This table covers 10 crystals of space group P4/mmm that contain iron. It shows volume per atom and density of states near the Fermi level. These were computed with r2SCAN, using the unnamed plane-wave code.

| crystal | volume per atom (Å³) | DOS within 0.2 eV of the Fermi level (states/eV per atom) |
|---|---|---|
| Mn2FeNi | 10.23 | 1.26 |
| Al5Fe3 | 12.23 | 0.54 |
| Fe4Co3Rh | 11.99 | 0.46 |
| Fe5Ni4Pt | 11.79 | 0.65 |
| FeCoPt2 | 13.65 | 0.43 |
| SrLaFe2O5 | 13.03 | 0.23 |
| BaYFe2O5 | 12.74 | 0.21 |
| Fe5Co4Pd | 11.94 | 0.42 |
| CaYFe2O5 | 11.93 | 0.24 |
| Fe2Ni2N | 10.54 | 0.64 |

Density of states near the Fermi level and volume per atom tend to move in opposite directions. Where the density of states near the Fermi level is higher, the volume per atom is usually smaller. The tendency does not hold for Al5Fe3 and CaYFe2O5. The density of states near the Fermi level is 0.54 states/eV per atom for Al5Fe3 and 0.24 states/eV per atom for CaYFe2O5. The volume per atom is 12.23 Å³ for Al5Fe3 and 11.93 Å³ for CaYFe2O5, so larger for Al5Fe3. A further exception is FeCoPt2 compared with BaYFe2O5. FeCoPt2 has a higher density of states near the Fermi level (0.43 states/eV per atom vs. 0.21 states/eV per atom), but its volume per atom is larger (13.65 Å³ vs. 12.74 Å³). The largest volume per atom in the table belongs to FeCoPt2. The smallest belongs to Mn2FeNi. Split the table in two. The 3 crystals that contain nickel have a mean volume per atom of 10.85 Å³. The rest have a mean of 12.50 Å³.